### Volume per atom and formation energy for a set of crystals that contain silicon

Listed below are 11 crystals that contain silicon. For each, the volume per atom and formation energy were obtained by calculation with PBE in the unnamed code.

| crystal | volume per atom (Å³) | formation energy (eV/atom) |
|---|---|---|
| Si3Sn2Pb3 (P3m1) | 32.10 | 0.3847 |
| Si2Ge3Sn6Pb (C2) | 30.81 | 0.1102 |
| Si2Sn (C2/m) | 25.00 | 0.1059 |
| Si2GeSn (P4/mmm) | 20.48 | 0.3971 |
| YNbSi2 (Pmc2_1) | 18.14 | −0.6239 |
| CuPdSi3Ge (R3m) | 16.34 | −0.0018 |
| TiVSi2Ge2 (P2) | 14.45 | −0.3622 |
| Ni3Pt5Si7Ge (Pm) | 14.44 | −0.5790 |
| Ni2PdRuSi2Ge2 (Pm) | 13.99 | −0.4349 |
| Si8GeC7 (Pm) | 11.54 | −0.0357 |
| ZrHfSi2O8 (I-4) | 10.02 | −3.0454 |

With respect to the volume per atom, the extremes are Si3Sn2Pb3 at 32.10 Å³ and ZrHfSi2O8 at 10.02 Å³. The formation energy and the volume per atom tend to rise together across the table. The tendency does not hold for Si8GeC7 and YNbSi2. With a formation energy of −0.0357 eV/atom, Si8GeC7 exceeds YNbSi2 (−0.6239 eV/atom), but the volume per atom of Si8GeC7, 11.54 Å³, is smaller than that of YNbSi2, 18.14 Å³. Another case of this kind concerns Si2GeSn and Si2Ge3Sn6Pb. Although the formation energy of Si2GeSn (0.3971 eV/atom) is higher than that of Si2Ge3Sn6Pb (0.1102 eV/atom), the volume per atom of Si2GeSn, 20.48 Å³, is smaller than the 30.81 Å³ found for Si2Ge3Sn6Pb. Of the crystals listed, 4 contain tin. Their mean volume per atom is 27.10 Å³, while that of the others is 14.13 Å³.

With PBE, the calculated volumes tend to exceed the measured values slightly. The densities are correspondingly somewhat too low. Calculations of this kind do not establish whether all of these crystals can be made. Some of them exist only on paper.